A table of minimum direct gap and effective electron mass for crystals of space group C2

The table below lists the minimum direct gap and effective electron mass of 8 crystals of space group C2. All values were calculated with PBE in GPAW. The geometry of each crystal was fixed in advance by a relaxation with PBEsol.

```json
[
  {"crystal": "CdHgSnSe2S2", "minimum direct gap (eV)": 0.88, "electron mass (mₑ)": 0.14},
  {"crystal": "Al6SbAs2P3", "minimum direct gap (eV)": 1.17, "electron mass (mₑ)": 0.28},
  {"crystal": "SiSe2", "minimum direct gap (eV)": 1.62, "electron mass (mₑ)": 0.49},
  {"crystal": "Sn3CO8", "minimum direct gap (eV)": 1.67, "electron mass (mₑ)": 0.38},
  {"crystal": "Zn2Al3InSe8", "minimum direct gap (eV)": 1.81, "electron mass (mₑ)": 0.17},
  {"crystal": "Ge3CO8", "minimum direct gap (eV)": 3.45, "electron mass (mₑ)": 0.53},
  {"crystal": "Si3CO8", "minimum direct gap (eV)": 5.96, "electron mass (mₑ)": 0.65},
  {"crystal": "LiAl4Ag3O8", "minimum direct gap (eV)": 1.49, "electron mass (mₑ)": 0.44}
]
```

Of the crystals in the table, Si3CO8 has the largest effective electron mass, 0.65 mₑ, and CdHgSnSe2S2 has the smallest, 0.14 mₑ. In most cases, a crystal whose minimum direct gap is larger also has an effective electron mass that is larger. Not every crystal fits this picture. For Zn2Al3InSe8 the minimum direct gap is 1.81 eV, which is larger than the 1.49 eV of LiAl4Ag3O8, but for LiAl4Ag3O8 the effective electron mass is 0.44 mₑ, and that of Zn2Al3InSe8, 0.17 mₑ, is smaller. If we separate the 4 crystals that contain oxygen from the rest, we find an average effective electron mass of 0.50 mₑ for this group and 0.27 mₑ for the remaining crystals. The series Si3CO8 0.65 mₑ, Ge3CO8 0.53 mₑ, Sn3CO8 0.38 mₑ is instructive. Only one element changes, moving down a group of the periodic table, and the effective electron mass falls at every step.